Below are the distance to the site's neighbours and change in volume per atom of 7 point defects in crystals that contain tellurium, as calculated using PET-OMAD-S in UPET.

```
crystal,crystal structure,defect,mean distance to neighbours (Å),change in volume (%)
ZnTe,I-4m2,"25% I, −1.2% biaxial strain in the (001) plane",2.8236,4.38
Zn5TeSe4,R3m,"Bi-doped, cell of 30 atoms",2.8133,3.94
K2Ag8Te3Se3,Pmm2,"Rb-doped, cell of 32 atoms",3.9138,0.81
Sn4PbTe4S,I4/mmm,12.5% Sb,3.0923,-0.09
AlCuTe2,I-42d,"Zn-doped, cell of 32 atoms",2.6208,-0.28
Cd4Te2SeS,Pmm2,6.25% Ag,2.6625,-0.66
ZnHgTeS,P3m1,"Al-doped, cell of 32 atoms",2.3249,-1.01
```

Rb-doped K2Ag8Te3Se3 shows the largest distance to the site's neighbours in the table, at 3.9138 Å, whilst Al-doped ZnHgTeS shows the smallest, at 2.3249 Å. A larger change in volume per atom tends to go with a larger distance to the site's neighbours, although not in every case. Compare ZnTe with 25% I with Rb-doped K2Ag8Te3Se3: change in volume per atom 4.38 % against 0.81 %, distance to the site's neighbours 2.8236 Å against 3.9138 Å. Here the larger change in volume per atom comes with a smaller distance to the site's neighbours, contrary to the tendency.